This entry gives lattice parameter a and basal-plane product of resistivity and mean free path for 15 crystals of space group P-62m. The values come from r2SCAN calculations in the unnamed code.

| crystal | a (Å) | basal-plane product of resistivity and mean free path (×10⁻¹⁶ Ω m²) |
|---|---|---|
| ScHf5 | 5.5671 | 18.3 |
| Ta2WN3 | 5.1766 | 15.6 |
| ScTa5 | 5.1925 | 22.4 |
| Rh5Mo | 4.7173 | 10.2 |
| Pt5Mo | 4.8087 | 8.5 |
| Ta2VN3 | 5.1035 | 29.3 |
| AlAg5 | 4.9828 | 12.1 |
| AlRu5 | 4.6726 | 8.9 |
| PtRu2 | 4.7348 | 7.1 |
| AlCu5 | 4.4320 | 9.0 |
| TaAs | 6.4648 | 26.2 |
| CoRu2 | 4.5607 | 10.6 |
| AlAu5 | 5.0318 | 11.6 |
| TaC | 5.2912 | 17.3 |
| TiO | 4.9805 | 52.5 |

For basal-plane product of resistivity and mean free path, the top value is 52.5 ×10⁻¹⁶ Ω m², for TiO. The bottom value is 7.1 ×10⁻¹⁶ Ω m², for PtRu2. A larger lattice parameter a mostly goes with a larger basal-plane product of resistivity and mean free path in this table. An example that breaks the trend is TaC, whose lattice parameter a of 5.2912 Å is larger than the 4.9805 Å of TiO, but whose basal-plane product of resistivity and mean free path of 17.3 ×10⁻¹⁶ Ω m² is smaller than the 52.5 ×10⁻¹⁶ Ω m² of TiO. Pt5Mo and CoRu2 do not follow the trend either. The lattice parameter a of Pt5Mo (4.8087 Å) is larger than that of CoRu2 (4.5607 Å), but the basal-plane product of resistivity and mean free path of Pt5Mo (8.5 ×10⁻¹⁶ Ω m²) is smaller than the basal-plane product of resistivity and mean free path of CoRu2 (10.6 ×10⁻¹⁶ Ω m²). For AlAu5 and TiO, the lattice parameter a is close (5.0318 Å, 4.9805 Å). The basal-plane product of resistivity and mean free path is 11.6 ×10⁻¹⁶ Ω m² for AlAu5 and 52.5 ×10⁻¹⁶ Ω m² for TiO.